Minimum direct gap, ionisation energy and electron affinity of films that contain oxygen

For 8 films that contain oxygen I ran PBE+D3 calculations in Quantum ESPRESSO to get the minimum direct gap, ionisation energy and electron affinity. The values are in the table. Before these runs, the structures were relaxed with PBE.

| crystal | crystal structure | film | minimum direct gap (eV) | ionisation energy (eV) | electron affinity (eV) |
|---|---|---|---|---|---|
| Lu2O3(0001) | P-3m1 | 17.3 Å | 3.986 | 6.586 | 2.63 |
| SiGeO4(010) | Cmmm | 9.3 Å | 1.858 | 7.529 | 5.69 |
| MgZnO2(10-10) | R-3m | 5.3 Å | 1.080 | 4.856 | 3.78 |
| Cd2As2O7(110) | C2/m | 16.7 Å | 1.990 | 7.244 | 5.46 |
| NaBiO2(001) | C2/c | 9.6 Å | 1.957 | 4.543 | 2.62 |
| ZnO(10-10) | wurtzite | 8.5 Å | 1.054 | 5.835 | 4.78 |
| MgZn2O3(010) | Imm2 | 19.6 Å | 1.559 | 6.107 | 4.58 |
| SiO2(0001) | P3_221 | 11.0 Å | 3.642 | 8.381 | 4.79 |

- I get the lowest ionisation energy for NaBiO2(001) (4.543 eV) and the highest ionisation energy for SiO2(0001) (8.381 eV).
- On the whole the electron affinity goes up with the ionisation energy, with some exceptions.
- I note Lu2O3(0001) as an exception. Against ZnO(10-10), it has the higher ionisation energy (6.586 eV against 5.835 eV), while its electron affinity is smaller (2.63 eV against 4.78 eV).
- Taking only the 3 crystals that contain zinc, I get a mean ionisation energy of 5.599 eV. The others give 6.857 eV.